The distance to the site's neighbours and density of states near the Fermi level of point defects in crystals that contain silicon

Calculations with LDA in Quantum ESPRESSO provide the distance to the site's neighbours and density of states near the Fermi level of 14 point defects in crystals that contain silicon, which are set out in the table below.

| crystal | crystal structure | defect | mean distance to neighbours (Å) | DOS within 0.4 eV of the Fermi level (states/eV per atom) |
|---|---|---|---|---|
| Ti3Co3Si2Ge | P-62m | 16.7% As | 2.49 | 0.7 |
| Ti4Si3Ge | Cmmm | 25% Sc | 2.80 | 0.7 |
| TiSi | Pnma | 25% Mg | 2.68 | 0.6 |
| Ti2TaSiC2 | P-6m2 | 25% W | 2.17 | 0.4 |
| Ta5Si3 | I4/mcm | 10% Nb | 2.53 | 0.4 |
| NiSi2 | I4/mmm | 25% Au, −0.75% biaxial strain in the (001) plane | 2.51 | 0.4 |
| LaIrSi3 | I4mm | 16.7% Al | 2.60 | 0.3 |
| CoNi3Si8 | Pmmm | Zn-doped, cell of 24 atoms | 2.43 | 0.3 |
| CoNiSi4 | R-3m | 25% Sn | 2.70 | 0.3 |
| Pd3PtSi2Ge2 | Pm | 25% Pb | 2.77 | 0.3 |
| Pt2Si | P-62m | 16.7% Ni | 2.68 | 0.3 |
| PdPt3Si4 | Pm | 16.7% Co, +1.5% biaxial strain in the (010) plane | 2.57 | 0.3 |
| PtSi | Pnma | 25% Pd, −2% biaxial strain in the (001) plane | 2.63 | 0.2 |
| SiGeSn2 | R3m | 14.3% In | 2.66 | 0.2 |

No clear relation between the distance to the site's neighbours and the density of states near the Fermi level emerges from these results.